### Table: band gap and minimum optical phonon frequency of crystals that contain indium

For 7 crystals that contain indium, the band gap and minimum optical phonon frequency were calculated with PBEsol using VASP, and the results are collected in the table below. The mean atomic mass is determined by the formula and does not depend on the calculations.

```
crystal	structure	band gap (eV)	mean atomic mass (u)	min. optical phonon at Γ (cm⁻¹)
AlGaInN3	C2/m	1.38	42.26	111.81
AlGaIn2P4	Pmm2	1.29	56.28	64.90
AlIn3N4	P3m1	0.22	53.43	66.02
Sc2InN3	P4/mmm	0.20	41.13	91.72
InSb	P4/mmm	0.00	118.29	17.46
In3Au	Pmm2	0.00	135.36	11.00
ZnIn2Ni	P-3m1	0.00	88.43	101.59
```

There is a general tendency for the band gap to fall as the mean atomic mass rises: a higher mean atomic mass mostly goes with a smaller band gap. The trend does not hold everywhere. Compare AlGaIn2P4 and Sc2InN3, with a mean atomic mass of 56.28 u and 41.13 u respectively. Although AlGaIn2P4 has the higher mean atomic mass, its band gap of 1.29 eV is larger than the 0.20 eV found for Sc2InN3. The 3 crystals that contain aluminium have a mean band gap of 0.96 eV, compared with 0.05 eV for the others. Calculations with PBEsol usually give band gaps that are smaller than the measured values.